The table that follows gives calculated values of density of states near the Fermi level and density for 11 crystals of four elements. All calculations were run in the unnamed code with PBE.

| crystal | structure | DOS within 0.2 eV of the Fermi level (states/eV per atom) | density (g/cm³) |
|---|---|---|---|
| Hf2Pt3Rh3B2 | P4mm | 0.338 | 14.25 |
| NiCu3Au2Sn2 | Pm | 0.403 | 11.41 |
| TiNb3Ru5Mo | Pm | 0.687 | 9.94 |
| ZrHf3As3C | Amm2 | 0.378 | 9.82 |
| NiPd2PtSi4 | Pm | 0.302 | 8.31 |
| TiNbPb2O6 | P4/mmm | 0.255 | 8.26 |
| Mn3Ni3AsP2 | P-6 | 0.675 | 7.39 |
| GeSnPbC | Pmm2 | 0.371 | 6.98 |
| TaNbMoSi6 | P2 | 0.317 | 6.94 |
| Ba2CoMoO6 | Fm-3m | 0.466 | 6.54 |
| Sr2RuSnO6 | P4/mmm | 0.298 | 6.19 |

Ordering the crystals by density of states near the Fermi level does not bring any clear order into their values of density. At the upper end of the density of states near the Fermi level values stands TiNb3Ru5Mo with 0.687 states/eV per atom. The lower end is held by TiNbPb2O6, with 0.255 states/eV per atom.

PBE usually gives volumes slightly larger than measured, and so densities slightly too low.